In this exercise we work with 11 crystals that contain niobium, whose mean nearest-neighbour distance and formation energy were computed at the PBE level in Quantum ESPRESSO. Mean atomic masses need no calculation of this kind, since they follow from the formula.

| crystal | structure | mean nearest-neighbour distance (Å) | formation energy (eV/atom) | mean atomic mass (u) |
|---|---|---|---|---|
| NbV3N4 | Pm-3m | 2.1061 | -0.9618 | 37.7 |
| ZrTiNb2O8 | I-42m | 1.9674 | -2.7684 | 37.7 |
| ZrNbN2 | P4/mmm | 2.2525 | -1.3652 | 53.0 |
| NbBiO5 | Cc | 1.9690 | -1.6505 | 54.6 |
| NbWO4 | P-42_1m | 2.0128 | -2.1905 | 56.8 |
| NbGaPb2O6 | P4/mmm | 2.1323 | -1.8274 | 67.3 |
| Hf3TiNb2N6 | C2/m | 2.2008 | -1.4956 | 71.1 |
| TaNbN2 | Pmc2_1 | 2.0537 | -0.7973 | 75.5 |
| Nb4BTe2C | P-3m1 | 2.4326 | -0.4529 | 81.2 |
| Hf3NbN4 | Pm-3m | 2.2565 | -1.5420 | 85.6 |
| NbIr3 | Cu3Au type | 2.7722 | -0.6135 | 167.4 |

Mean atomic mass and mean nearest-neighbour distance tend to move together here, a higher mean atomic mass mostly coming with a larger mean nearest-neighbour distance. Against the tendency, TaNbN2 combines a higher mean atomic mass than ZrNbN2 (75.5 u against 53.0 u) with a mean nearest-neighbour distance that is smaller (2.0537 Å against 2.2525 Å). We find a further exception in NbBiO5 and NbV3N4. Although NbBiO5 has the higher mean atomic mass of the two, 54.6 u compared with 37.7 u, its mean nearest-neighbour distance (1.9690 Å) is smaller than that of NbV3N4 (2.1061 Å).